# Table of density and elastic constant C11 for crystals of space group P-6m2

For 12 crystals of space group P-6m2, the density and elastic constant C11 were calculated with PET-OMat-S using UPET. The values are given below.

```
crystal      density (g/cm³)  C11 (GPa)
Ta4AlInC2               12.2        306
RhRu9                   12.2        525
TiWPS                    7.8        148
CoCuPt2                 15.4        331
Na6GeTe                  2.4         28
Hf7V                    12.6        160
Al2Ga2Ni7                7.4        257
FeCo2Ni                  9.0        301
Sc7V                     3.3         79
ZrCo6Si2Ge4              7.9        300
Mn2CoRuGe2               8.7        252
FeNiIr2                 16.2        494
```

On the whole, density increases along with elastic constant C11: where the elastic constant C11 is higher, the density is usually higher too. Exceptions exist, such as FeCo2Ni compared with Hf7V. The elastic constant C11 of FeCo2Ni (301 GPa) is higher than that of Hf7V (160 GPa), but its density (9.0 g/cm³) is lower than 12.6 g/cm³.